## Films with (100) faces that contain oxygen and their computed mean nearest-neighbour distance and minimum direct gap

Here we have 9 films with (100) faces that contain oxygen. Their mean nearest-neighbour distance and minimum direct gap were computed with PBEsol, using GPAW.

```
crystal	crystal structure	film	mean nearest-neighbour distance (Å)	minimum direct gap (eV)
YClO(100)	P4/nmm	7.7 Å	2.39	4.74
HfO2(100)	P4_2/nmc	8.9 Å	2.06	3.32
ZrHfO4(100)	P2_1	10.1 Å	2.05	3.47
Sr2TiSnO6(100)	I4/m	11.2 Å	2.05	2.79
SnO2(100)	rutile	11.9 Å	2.04	1.54
ZrGeO4(100)	I-4m2	3.8 Å	1.87	3.36
HfTiO4(100)	Pmn2_1	3.9 Å	1.84	4.32
TiSiO4(100)	Cmmm	6.2 Å	1.76	3.47
TaPO5(100)	P4/nmm	12.9 Å	1.63	2.87
```

- At one end of the minimum direct gap range we find YClO(100) with 4.74 eV, and at the other end SnO2(100) with 1.54 eV.
- Sorting the table by mean nearest-neighbour distance does not bring the minimum direct gap into any clear order.
- ZrHfO4(100) and SnO2(100) have nearly the same mean nearest-neighbour distance (2.05 Å and 2.04 Å), but clearly different minimum direct gaps: 3.47 eV against 1.54 eV.